Change in volume per atom and distance to the site's neighbours across point defects in crystals that contain aluminium

The table lists change in volume per atom and distance to the site's neighbours for 19 point defects in crystals that contain aluminium. All values were calculated with PET-OMat-S in UPET.

| crystal | crystal structure | defect | change in volume (%) | mean distance to neighbours (Å) |
|---|---|---|---|---|
| Sr2Al7In | C222 | 16.7% Ba | 1.0 | 3.5684 |
| Al5Mo | R-3c | As-doped, cell of 48 atoms | 0.4 | 2.8247 |
| Al2Cu | P-3m1 | Mn-doped, cell of 27 atoms | −0.2 | 2.7171 |
| Al2GaSb2As | Imm2 | Ge-doped, cell of 30 atoms | 0.4 | 2.6531 |
| Al2AsP | Cm | Sn-doped, cell of 72 atoms | 0.9 | 2.5942 |
| AlP | NiAs type | 6.25% Si | 0.7 | 2.5925 |
| TaNbAlCo | F-43m | Mn-doped, cell of 32 atoms | −1.7 | 2.5718 |
| AlGa2As3 | Imm2 | Ge-doped, cell of 30 atoms | 0.5 | 2.5032 |
| Al2CoRu | Heusler | Fe-doped, cell of 32 atoms | −0.8 | 2.5009 |
| Al2GaAs2P | P3m1 | S-doped, cell of 24 atoms | −0.9 | 2.4748 |
| Al3SbAs2 | I-4m2 | Ge-doped, cell of 30 atoms | −1.3 | 2.4647 |
| AlGa5SbAs5 | P3m1 | 5% Ge | 0.0 | 2.4504 |
| Al4AsP3 | Pm | 25% Zn | −0.5 | 2.4157 |
| Y2Sc2AlN5 | R3m | 6.67% C | 0.8 | 2.3079 |
| Al3InN4 | P-43m | P-doped, cell of 32 atoms | 4.2 | 2.2778 |
| Sc3Al2N5 | I4/mmm | 10% O | 0.7 | 2.2165 |
| ScAl3N4 | Pm-3m | 6.25% O | 0.1 | 2.1786 |
| Al2O3 | R-3 | In-doped, cell of 40 atoms | 3.4 | 2.1227 |
| AlN | rock salt | C-doped, cell of 32 atoms | 2.4 | 2.0382 |

The distance to the site's neighbours of Sr2Al7In with 16.7% Ba is the largest here, at 3.5684 Å. That of C-doped AlN is the smallest, at 2.0382 Å. In this table the distance to the site's neighbours neither rises nor falls with the change in volume per atom in any clear way. Split the table. The 5 crystals that contain nitrogen average 2.2038 Å in distance to the site's neighbours, the remaining ones 2.6039 Å.